Results for crystals of space group P3m1: densities of states near the Fermi level

We calculated the densities of states near the Fermi level of 15 crystals of space group P3m1 with LDA in SIESTA 5.4.2. The table reports the results. The crystal structures had been relaxed beforehand with a different method, PBE+D3(BJ). The column of mean atomic masses is taken from the formulas rather than computed.

| crystal | DOS within 0.2 eV of the Fermi level (states/eV per atom) | mean atomic mass (u) |
|---|---|---|
| NbWSeS3 | 0.462 | 75 |
| GaBPN | 0.218 | 31 |
| ReWSe2S2 | 0.506 | 99 |
| CdHgAsBr | 0.129 | 117 |
| VReTeS3 | 0.713 | 77 |
| ZrWTe2Se2 | 0.464 | 115 |
| GeSeS | 0.195 | 61 |
| InPN2 | 0.230 | 43 |
| TaWTe2Se2 | 0.544 | 130 |
| GaCuTeSe | 0.539 | 85 |
| TaWSe3S | 0.444 | 106 |
| ReMoSe2S2 | 0.497 | 84 |
| NaTiWO4 | 0.464 | 46 |
| PtTeS | 0.274 | 118 |
| Hf2TeSe2S | 0.195 | 112 |

The density of states near the Fermi level does not follow the mean atomic mass in any evident way. At 0.713 states/eV per atom, the density of states near the Fermi level of VReTeS3 is the highest in the table. At the other end stands CdHgAsBr, with 0.129 states/eV per atom.